### Computed values for point defects in crystals that contain selenium: distance to the site's neighbours and substitution energy

Calculations with SevenNet-0+D3(BJ) in SevenNet give the distance to the site's neighbours and substitution energy of the 10 point defects in crystals that contain selenium listed in the table below.

| crystal | crystal structure | defect | mean distance to neighbours (Å) | substitution energy (eV) |
|---|---|---|---|---|
| Bi2Sb2Te3Se3 | – | Cl-doped, sheet, cell of 20 atoms | 3.190 | −1.12 |
| Al2SeS | – | I-doped, sheet, cell of 36 atoms | 2.734 | 0.34 |
| HfSeS | P3m1 | Cl-doped, cell of 27 atoms | 2.633 | −0.89 |
| Hf3SeS5 | P3m1 | Nb-doped, cell of 36 atoms | 2.500 | 2.25 |
| Bi2TeSe | P3m1 | S-doped, cell of 36 atoms | 3.042 | −0.31 |
| In4TeSe2S | P3m1 | P-doped, cell of 32 atoms | 2.508 | 0.79 |
| ZnCd3Se4 | P-43m | In-doped, cell of 32 atoms | 2.639 | 0.07 |
| ZrSe2 | CdI2 type | P-doped, +0.75% biaxial strain in the (0001) plane, cell of 27 atoms | 2.582 | 1.41 |
| Ga3InSe4 | P3m1 | Si-doped, cell of 32 atoms | 2.407 | 0.41 |
| Sn2SeS3 | Pmc2_1 | P-doped, cell of 24 atoms | 2.598 | 1.06 |

Crystals with a higher substitution energy tend to have a smaller distance to the site's neighbours, though the rule is not without exceptions. P-doped ZrSe2 is an exception: its substitution energy is higher than that of Si-doped Ga3InSe4 (1.41 eV against 0.41 eV), yet its distance to the site's neighbours is larger, 2.582 Å against 2.407 Å. Here the defects carry no charge, and atoms added or removed are exchanged with the pure elements.